### Calculated minimum direct gaps of crystals that contain sulfur

Listed below are the minimum direct gaps of 7 crystals that contain sulfur, as calculated with TM using VASP. The structures used here were obtained from a previous relaxation with r2SCAN+rVV10. The column for the mean atomic mass contains no calculated results, since this quantity is determined by the formula.

```
crystal          mean atomic mass (u)  minimum direct gap (eV)
PbS (rock salt)                 119.6                     0.38
PtS2 (P6_3mc)                    86.4                     1.16
GeS (Pnma)                       52.3                     1.19
Bi2Te2S (R-3m)                  141.0                     0.43
Mo4Te5S3 (Cm)                    93.2                     1.02
ZrS2 (P6_3mc)                    51.8                     1.63
WS2 (R3m)                        82.7                     1.87
```

The largest minimum direct gap in the table is found for WS2, at 1.87 eV, and the smallest for PbS, at 0.38 eV. The minimum direct gaps and mean atomic masses in the table are broadly anticorrelated: crystals with a larger minimum direct gap mostly show a lower mean atomic mass. One deviation from the trend is found when Bi2Te2S is compared with PbS: with a larger minimum direct gap (0.43 eV against 0.38 eV), Bi2Te2S nevertheless has a mean atomic mass that is higher (141.0 u against 119.6 u).